Films with (110) faces: electron affinity and ionisation energy

The table lists the electron affinity and ionisation energy of 14 films with (110) faces, calculated with PBE0@PBE in GPAW. All calculations start from structures relaxed with PBEsol.

```
crystal          crystal structure                     film  electron affinity (eV)  ionisation energy (eV)
ZnSe(110)              zinc blende                    8.0 Å                     3.1                    6.78
In5Sb2As3(110)                   –  11 Å, Sb at the surface                     3.6                    5.13
CaSO4(110)                   F-43m                    6.0 Å                     1.5                    9.17
GaAlN2(110)                 P4/mmm                   10.3 Å                     2.9                    5.47
ZnGeP2(110)                  I-42d                    7.7 Å                     4.1                    6.10
K2PtCl6(110)                 Fm-3m                   13.7 Å                     4.5                    8.47
Pb3TeSe2(110)               I4/mmm                   12.5 Å                     3.2                    4.94
GaInP2(110)                 Pmn2_1                    3.6 Å                     3.9                    5.36
SiCO4(110)                  C222_1                    4.4 Å                     1.3                   10.37
CdF2(110)                 fluorite                    9.5 Å                     3.6                    9.40
PbTe(110)                rock salt                   13.6 Å                     3.5                    5.31
AlGaInSb2P(110)             C222_1                   17.2 Å                     3.1                    5.04
InP(110)               zinc blende                   18.7 Å                     3.7                    5.91
Cs2PtBr6(110)                Fm-3m                   15.0 Å                     4.5                    7.62
```

In this set, the ionisation energy does not follow the electron affinity in any clear way.